The following table gives the estimated Vickers hardness, elastic constant C33, bulk modulus and volume per atom for 12 crystals of three elements. The values are results of PET-MAD-S 1.6+D3(BJ) calculations run in UPET 0.3.1.

```
crystal          estimated Vickers hardness (GPa)  C33 (GPa)  bulk modulus (GPa)  volume per atom (Å³)
Ga2InSb3 (P3m1)                               3.9      102.5               47.88                 30.40
Ga7InSb8 (P3m1)                               4.3      109.4               50.01                 29.15
In2SbP (R3m)                                  3.6      102.2               53.80                 29.62
In6BAs7 (R3m)                                 3.7      129.6               60.07                 25.96
In3As2P (I-4m2)                               3.9       81.8               60.47                 27.09
Al4SbAs3 (R3m)                                5.4      132.8               64.90                 24.12
GaAlAs2 (P3m1)                                6.1      151.1               69.84                 22.54
Ga3As2P (P3m1)                                6.6      146.6               70.04                 21.59
Al2AsP (R3m)                                  6.6      153.2               75.45                 21.38
GaAlP2 (P3m1)                                 7.5      183.7               83.26                 20.14
Al2PN (P3m1)                                  9.5      254.2              127.61                 14.72
GaAlN2 (P3m1)                                17.9      386.4              198.06                 10.80
```

The estimated Vickers hardness ranges from 3.6 GPa for In2SbP to 17.9 GPa for GaAlN2. The data suggest an inverse link between estimated Vickers hardness and volume per atom, in the sense that a smaller volume per atom is mostly found together with a higher estimated Vickers hardness. Against this tendency, Ga7InSb8 has a higher estimated Vickers hardness than In6BAs7 (4.3 GPa and 3.7 GPa) but a larger volume per atom (29.15 Å³ and 25.96 Å³). For the rest of the table the mean estimated Vickers hardness is 8.5 GPa, whereas for the 5 crystals that contain indium it is 3.9 GPa.